Results for crystals of two elements: mean nearest-neighbour distance, maximum zone-centre phonon frequency without LO shift and density

Runs in MACE 0.3.16 with MACE-MPA-0 gave the mean nearest-neighbour distance, maximum zone-centre phonon frequency without LO shift and density of the 10 crystals of two elements listed in the table. The column for mean atomic mass came from the chemical formula alone, not from any calculation.

```
crystal           mean atomic mass (u)  mean nearest-neighbour distance (Å)  max. phonon at Γ, no LO shift (cm⁻¹)  density (g/cm³)
Au2Pt (Immm)                    196.34                               2.8656                                   126           19.076
NbW5 (Cmmm)                     168.68                               2.7459                                   220           17.128
SnSb (rock salt)                120.23                               3.0843                                    55            6.805
TaO (rock salt)                  98.47                               2.2300                                   313           14.746
Co3Rh (R-3m)                     69.93                               2.4997                                   236            9.646
SiGe7 (P3m1)                     67.06                               2.4512                                   343            4.834
Ta2O5 (Cmmm)                     63.13                               1.9530                                   808            7.382
Ga4C (Pm-3m)                     58.18                               2.3266                                   342            6.087
AlGa (P4/mmm)                    48.35                               2.8837                                   218            4.657
Al5Ni (C2/m)                     32.27                               2.6609                                   340            3.608
```

Ta2O5 came out with the highest maximum zone-centre phonon frequency without LO shift (808 cm⁻¹), while SnSb had the lowest maximum zone-centre phonon frequency without LO shift (55 cm⁻¹). A higher maximum zone-centre phonon frequency without LO shift tended to go with a smaller mean nearest-neighbour distance in this table. Against this tendency, the mean nearest-neighbour distance of SiGe7 (2.4512 Å) was larger than that of TaO (2.2300 Å), even though SiGe7 had the higher maximum zone-centre phonon frequency without LO shift (343 cm⁻¹ against 313 cm⁻¹).